This table covers 9 point defects in crystals that contain molybdenum. It gives their defect formation energy, density of states near the Fermi level, maximum shift of a host atom and outward shift of the neighbours, calculated with PBE+D3(BJ). The program was VASP.

```
crystal     crystal structure                                            defect  defect formation energy (eV)  DOS within 0.4 eV of the Fermi level (states/eV per atom)  max. shift of a host atom (Å)  mean outward shift of neighbours (Å)
NbWMo2S8                 Pmm2  W-on-Mo antisite (site 2 of 2), cell of 24 atoms                          0.16                                                       0.23                            0.0                                   0.0
TaMoS4                  P-6m2               Ta-on-Mo antisite, cell of 24 atoms                         -0.54                                                       0.45                            0.0                                   0.0
TaMoSe2S2                P3m1               Ta-on-Mo antisite, cell of 24 atoms                         -0.52                                                       0.47                            0.0                                   0.0
TiWMo2Se8               P-6m2                      Mo vacancy, cell of 35 atoms                          5.50                                                       0.44                            0.0                                   0.0
NbMo3Se3S5               P3m1        Se vacancy (site 1 of 3), cell of 35 atoms                          2.97                                                       0.25                            0.1                                   0.0
NbMoSe2S2               P-6m2                      Nb vacancy, cell of 23 atoms                          5.91                                                       0.38                            0.1                                   0.0
TiMoSe2S2               P-6m2                S-on-Mo antisite, cell of 24 atoms                          4.40                                                       0.49                            0.1                                   0.1
TiMo3Te4S4               P3m1  Te-on-S antisite (site 1 of 4), cell of 36 atoms                          0.74                                                       0.37                            0.1                                   0.1
TaW2MoSe8                Pmm2  Se-on-W antisite (site 1 of 2), cell of 24 atoms                          3.64                                                       0.26                            0.2                                   0.1
```

There is no clear link between the maximum shift of a host atom and the density of states near the Fermi level in these data.

All defects carry no charge. Energies are given for exchange of atoms with the pure elements.